# Calculated surface energy and mean nearest-neighbour distance of films that contain silicon

We calculate surface energy and mean nearest-neighbour distance for 14 films that contain silicon with PET-OMat-S, using UPET, and list them below.

| crystal | crystal structure | film | surface energy (J/m²) | mean nearest-neighbour distance (Å) |
|---|---|---|---|---|
| W2MoSi6(001) | Immm | 14.5 Å | 2.57 | 2.5843 |
| SiGe3SnPb2C(010) | Amm2 | 20.7 Å | 0.63 | 2.3800 |
| Ta3Si4Ge2(001) | C222 | 19.9 Å | 2.07 | 2.6006 |
| HfNiSiGe(010) | P2_1/m | 5.5 Å | 1.49 | 2.3606 |
| Ni7RuSi4(100) | C2/m | 15.2 Å | 1.79 | 2.3188 |
| Si6Ge2SnC3(010) | Cm | 16.2 Å | 1.15 | 2.0409 |
| CoNiSi4(001) | C2/m | 6.4 Å | 1.60 | 2.3047 |
| PdSi(100) | Pnma | 5.6 Å | 1.34 | 2.4107 |
| Ni2SiGe(100) | Pmn2_1 | 6.8 Å | 1.52 | 2.2908 |
| CoSi2(311) | fluorite | 6.4 Å | 1.87 | 2.2973 |
| CoNiIrSi6(11-20) | P3m1 | 5.8 Å | 1.39 | 2.3190 |
| TiVSi4(010) | Amm2 | 3.5 Å | 1.95 | 2.4548 |
| MgSiN2(010) | Pna2_1 | 12.9 Å | 1.95 | 1.8088 |
| Y2AlSi2Sn(010) | C2/m | 8.3 Å | 0.93 | 2.7367 |

Of all entries, Y2AlSi2Sn(010) has the largest mean nearest-neighbour distance, 2.7367 Å, and MgSiN2(010) the smallest, 1.8088 Å. The table shows no consistent connection between surface energy and mean nearest-neighbour distance.